The table lists net spin moments per atom for 8 crystals of space group P-6m2 that contain tellurium, calculated with PBE in CP2K 2026.2. The calculations used structures previously relaxed with rev-vdW-DF2. The mean atomic mass derives from the composition alone and was not part of the calculations.

```
crystal	net moment per atom (μB)	mean atomic mass (u)
TaCrTe4	0.03	123.9
TiReTe4	0.04	124.1
ReWTe4	0.14	146.7
VWTe2Se2	0.14	108.0
V2WMoTe8	0.15	116.9
VMoTe4	0.16	109.5
VWTe2S2	0.16	92.4
CrWTe4	0.34	124.4
```

No clear relation between net spin moment per atom and mean atomic mass is seen in this table. The largest net spin moment per atom in the table belongs to CrWTe4 (0.34 μB), the smallest net spin moment per atom to TaCrTe4 (0.03 μB).